We ran PET-OMat-S calculations in UPET for 19 films that contain iron. The table shows the resulting surface energy and mean nearest-neighbour distance.

| crystal | crystal structure | film | surface energy (J/m²) | mean nearest-neighbour distance (Å) |
|---|---|---|---|---|
| FeNiB2(010) | Amm2 | 8.6 Å | 2.839 | 1.9305 |
| FeCo(100) | Cmmm | 5.6 Å | 2.647 | 2.3579 |
| TiFe2Si(110) | Heusler | 9.9 Å | 2.590 | 2.4258 |
| Fe4Ni(110) | I4/m | 13.3 Å | 2.549 | 2.4386 |
| MnFe2(001) | Fmmm | 17.8 Å | 2.490 | 2.4344 |
| FeNi2(100) | I4/mmm | 3.8 Å | 2.449 | 2.3728 |
| FeNi(110) | P4/mmm | 3.6 Å | 2.449 | 2.4376 |
| Fe3Co2(010) | Fmmm | 5.9 Å | 2.380 | 2.4230 |
| FeCoNi(11-20) | P3m1 | 6.1 Å | 2.375 | 2.3904 |
| Fe6Co5Ni(010) | Cmmm | 5.9 Å | 2.317 | 2.4159 |
| Fe5Ni2(100) | C2/m | 4.1 Å | 2.292 | 2.4286 |
| FeCoNi2(110) | Pmmm | 4.0 Å | 2.050 | 2.4079 |
| GaFe3(0001) | P6_3/mmc | 6.2 Å | 1.819 | 2.5301 |
| Fe2PdPt(110) | Pmmm | 4.3 Å | 1.635 | 2.5996 |
| FeNiSi4(11-20) | R-3m | 7.6 Å | 1.476 | 2.3186 |
| Fe3Sn(0001) | P6_3/mmc | 8.5 Å | 1.448 | 2.5473 |
| Fe2Ni2AsP(11-20) | R-3m | 7.4 Å | 1.303 | 2.2464 |
| KFe2As2(101) | I4/mmm | 7.2 Å | 0.795 | 2.5330 |
| FeAs4(001) | C2/c | 8.9 Å | 0.558 | 2.3284 |

The largest mean nearest-neighbour distance in the table belongs to Fe2PdPt(110), at 2.5996 Å. The smallest belongs to FeNiB2(010), at 1.9305 Å. The mean nearest-neighbour distance does not follow the surface energy in any obvious way.